For 6 crystals of space group P-3m1, the minimum direct gaps were calculated with LDA, using GPAW 26.7.0 with local orbitals, and are listed in the table. The crystal structures had been relaxed with PBEsol before these calculations. The mean atomic mass is not a result of the calculations. It follows directly from the formula.

\begin{tabular}{lrr}
\hline
crystal & mean atomic mass (u) & minimum direct gap (eV) \\
\hline
Ca3Sb2 & 72.8 & 0.9 \\
CaCd2P2 & 65.4 & 0.8 \\
CaZn2P2 & 46.6 & 1.0 \\
Sc2InN3 & 41.1 & 2.0 \\
CaMg2P2 & 30.1 & 2.2 \\
CaBe2P2 & 24.0 & 1.3 \\
\hline
\end{tabular}

The largest minimum direct gap in the table belongs to CaMg2P2, at 2.2 eV, and the smallest to CaCd2P2, at 0.8 eV. On the whole, the minimum direct gap and the mean atomic mass move in opposite directions: a larger minimum direct gap mostly goes with a lower mean atomic mass. One exception is Ca3Sb2. Its minimum direct gap of 0.9 eV is larger than the 0.8 eV of CaCd2P2, but its mean atomic mass, 72.8 u, is higher than that of CaCd2P2, 65.4 u.